**Crystals that contain silicon and their density, elastic constant C44 and elastic constant C11**

For 18 crystals that contain silicon, the density, elastic constant C44 and elastic constant C11 were calculated with LDA using GPAW and are given below.

```json
[
  {"crystal": "NiSi2", "structure": "fluorite", "density (g/cm³)": 4.96, "C44 (GPa)": 78.9, "C11 (GPa)": 209.26},
  {"crystal": "SiSe2", "structure": "I-42d", "density (g/cm³)": 4.23, "C44 (GPa)": 31.5, "C11 (GPa)": 51.51},
  {"crystal": "SiGe2Pb", "structure": "P-4m2", "density (g/cm³)": 6.28, "C44 (GPa)": 40.4, "C11 (GPa)": 108.75},
  {"crystal": "Si3Sn", "structure": "R-3m", "density (g/cm³)": 3.71, "C44 (GPa)": 42.5, "C11 (GPa)": 149.00},
  {"crystal": "TiSi3Ge4", "structure": "P-43m", "density (g/cm³)": 4.02, "C44 (GPa)": 22.3, "C11 (GPa)": 102.23},
  {"crystal": "LiAlSi", "structure": "half-Heusler", "density (g/cm³)": 2.05, "C44 (GPa)": 62.3, "C11 (GPa)": 134.29},
  {"crystal": "SnSiO4", "structure": "I4_1md", "density (g/cm³)": 5.99, "C44 (GPa)": 127.5, "C11 (GPa)": 456.76},
  {"crystal": "SiSn3O8", "structure": "R-3", "density (g/cm³)": 7.24, "C44 (GPa)": 106.7, "C11 (GPa)": 450.67},
  {"crystal": "Si7Ge", "structure": "P-43m", "density (g/cm³)": 2.79, "C44 (GPa)": 74.3, "C11 (GPa)": 156.62},
  {"crystal": "Si2Ge3Sn", "structure": "I-4m2", "density (g/cm³)": 4.73, "C44 (GPa)": 57.9, "C11 (GPa)": 146.59},
  {"crystal": "RuSi", "structure": "CsCl type", "density (g/cm³)": 8.82, "C44 (GPa)": 85.5, "C11 (GPa)": 552.42},
  {"crystal": "HfNiSi", "structure": "half-Heusler", "density (g/cm³)": 9.62, "C44 (GPa)": 97.8, "C11 (GPa)": 312.24},
  {"crystal": "Si7Sn", "structure": "P-43m", "density (g/cm³)": 3.09, "C44 (GPa)": 65.1, "C11 (GPa)": 142.13},
  {"crystal": "Si2GeSnC2", "structure": "P3m1", "density (g/cm³)": 5.00, "C44 (GPa)": 49.1, "C11 (GPa)": 203.10},
  {"crystal": "TiSiSe", "structure": "P4/nmm", "density (g/cm³)": 5.58, "C44 (GPa)": 102.2, "C11 (GPa)": 264.10},
  {"crystal": "Si3C", "structure": "R-3m", "density (g/cm³)": 2.74, "C44 (GPa)": 9.2, "C11 (GPa)": 253.72},
  {"crystal": "Si4Ge3C", "structure": "P-43m", "density (g/cm³)": 4.02, "C44 (GPa)": 80.6, "C11 (GPa)": 170.11},
  {"crystal": "TaSi3Ge4", "structure": "P-43m", "density (g/cm³)": 5.23, "C44 (GPa)": 28.9, "C11 (GPa)": 106.97}
]
```

A general tendency is observed for the elastic constant C44 and the elastic constant C11 to rise together. The tendency is not followed by LiAlSi and Si3C. Although the elastic constant C44 of LiAlSi is higher (62.3 GPa against 9.2 GPa), its elastic constant C11 is lower than that of Si3C (134.29 GPa against 253.72 GPa).